# Calculated maximum shift of a host atom, gap between filled and empty levels and defect formation energy of point defects in crystals that contain oxygen

Here are 6 point defects in crystals that contain oxygen with their maximum shift of a host atom, gap between filled and empty levels and defect formation energy. Every value comes from an r2SCAN calculation run in VASP 6.6.1.

| crystal | crystal structure | defect | max. shift of a host atom (Å) | gap between filled and empty levels (eV) | defect formation energy (eV) |
|---|---|---|---|---|---|
| Sc2CdO4 | spinel | Sc-on-Cd antisite, cell of 28 atoms | 0.2 | 0.00 | -3.41 |
| Ga2Si2O7 | C2/m | Si-on-Ga antisite, cell of 33 atoms | 0.7 | 0.00 | 0.66 |
| Ag2PdO2 | Immm | Pd vacancy, cell of 34 atoms | 0.3 | 0.00 | 1.74 |
| Sr2MnO4 | I4/mmm | Mn-on-Sr antisite, cell of 28 atoms | 0.4 | 0.15 | 3.95 |
| CaCO3 | R-3c | O vacancy, cell of 39 atoms | 0.3 | 3.71 | 5.01 |
| MgO | zinc blende | O vacancy, cell of 31 atoms | 0.0 | 2.66 | 6.82 |

Crystals with a larger gap between filled and empty levels tend to have a higher defect formation energy as well, though not in every case. The trend does not hold for the O vacancy in CaCO3 and the O vacancy in MgO. With 3.71 eV against 2.66 eV, the O vacancy in CaCO3 is the one whose gap between filled and empty levels is larger, but its defect formation energy is lower (5.01 eV against 6.82 eV). The defects here are neutral, and their energies refer to atoms exchanged with the pure elements.